For this exercise I calculated the effective electron mass, band gap and volume per atom of 9 crystals of four elements with PBEsol, running GPAW, and collected the results in the table below. I did not calculate the mean atomic mass. It comes directly from the chemical formula. Whether all of these crystals can be made is not something these calculations show. Some of them exist only on paper.

```
crystal             mean atomic mass (u)  electron mass (mₑ)  band gap (eV)  volume per atom (Å³)
Si9Ge2PbC12 (P3m1)                 31.22                0.46          1.540                 11.17
Na6LiAgS4 (C2/m)                   31.75                0.35          2.352                 22.81
Al6SbAs3P2 (P31m)                  47.53                0.30          1.563                 22.98
Sr2HfTiO6 (P4mm)                   49.76                0.64          2.604                 13.00
NbZn2BiN4 (Pm)                     61.08                0.62          0.802                 13.06
Ga2In2SeS3 (Pm)                    68.03                0.23          1.022                 21.79
SiGeSnSe6 (P2)                     77.03                0.08          0.320                 35.31
SrCdSbF (P4/nmm)                   85.20                0.20          0.726                 22.89
LiLaW2Se8 (I-4)                    95.44                0.78          0.373                 26.34
```

On the whole, mean atomic mass falls as band gap rises in this table, though not in every case. Compare Sr2HfTiO6 with Si9Ge2PbC12: with band gap values of 2.604 eV and 1.540 eV, the band gap of Sr2HfTiO6 is larger. Its mean atomic mass, however, is higher, at 49.76 u against 31.22 u.

The largest band gap in the table belongs to Sr2HfTiO6 (2.604 eV), the smallest to SiGeSnSe6 (0.320 eV). Averaged over the 3 crystals that contain selenium, the band gap is 0.572 eV, against 1.598 eV for the rest.